We calculated defect formation energy and gap between filled and empty levels for 7 point defects in crystals that contain selenium. The method was r2SCAN+rVV10, and the program was VASP 6.6.1.

\begin{tabular}{lrrrr}
\hline
crystal & crystal structure & defect & defect formation energy (eV) & gap between filled and empty levels (eV) \\
\hline
Zr4Te3Se3S2 & P3m1 & Zr vacancy (site 1 of 4), cell of 47 atoms & 4.728 & 0.06 \\
WMo2Te4Se2 & P-6m2 & Mo vacancy, cell of 35 atoms & 3.202 & 0.00 \\
Ge4SnTe4Se & R3m & Sn-on-Ge antisite (site 1 of 4), cell of 30 atoms & -0.403 & 0.62 \\
WSe2 & P6\_3/mmc & W-on-Se antisite, cell of 24 atoms & 5.325 & 0.00 \\
WMoTe2Se2 & P3m1 & Te-on-Se antisite (site 1 of 4), cell of 48 atoms & 0.727 & 0.35 \\
W4Te7Se & Cm & O interstitial, cell of 25 atoms & -1.105 & 0.87 \\
PtSn3Se8 & P-3m1 & Sn interstitial, cell of 37 atoms & 0.584 & 0.00 \\
\hline
\end{tabular}

Sorting by the defect formation energy roughly sorts the crystals by the gap between filled and empty levels in reverse. One exception involves the Zr vacancy in Zr4Te3Se3S2 and the Sn interstitial in PtSn3Se8. Of the two, the Zr vacancy in Zr4Te3Se3S2 has the higher defect formation energy, 4.728 eV to 0.584 eV. Its gap between filled and empty levels, at 0.06 eV, is larger than the 0.00 eV of the Sn interstitial in PtSn3Se8.

The defect energies refer to the pure elements as the source and sink of atoms. The defects carry no charge.